## Results for crystals of space group P4/mmm: shear modulus, elastic constant C12, elastic constant C11 and maximum zone-centre phonon frequency without LO shift

This table gives computed shear modulus, elastic constant C12, elastic constant C11 and maximum zone-centre phonon frequency without LO shift for 11 crystals of space group P4/mmm. The calculations used MACE-MPA-0 as implemented in MACE.

| crystal | shear modulus (GPa) | C12 (GPa) | C11 (GPa) | max. phonon at Γ, no LO shift (cm⁻¹) |
|---|---|---|---|---|
| TiAl2PbO6 | 85 | 144.76 | 274 | 873 |
| Ba2TaIrO6 | 72 | 106.79 | 257 | 639 |
| FeNi6Sn | 87 | 144.41 | 268 | 259 |
| Ta2NbCo9 | 115 | 186.35 | 339 | 249 |
| Mn2Zn3Ni | 52 | 52.08 | 182 | 247 |
| La2Ga8Co | 45 | 30.92 | 129 | 224 |
| Ni6PbSb | 68 | 115.78 | 224 | 215 |
| TaCo2Ir | 146 | 236.32 | 463 | 212 |
| FePd | 74 | 74.08 | 293 | 208 |
| Mg2CdSnSe4 | 26 | 43.85 | 95 | 200 |
| Nb2PtRu | 64 | 122.59 | 283 | 182 |

In most cases, the crystals with a higher elastic constant C12 also have a higher shear modulus. The trend does not hold for Nb2PtRu and FePd. Nb2PtRu has an elastic constant C12 of 122.59 GPa, which is higher than the 74.08 GPa of FePd. Its shear modulus of 64 GPa is still lower than the 74 GPa of FePd.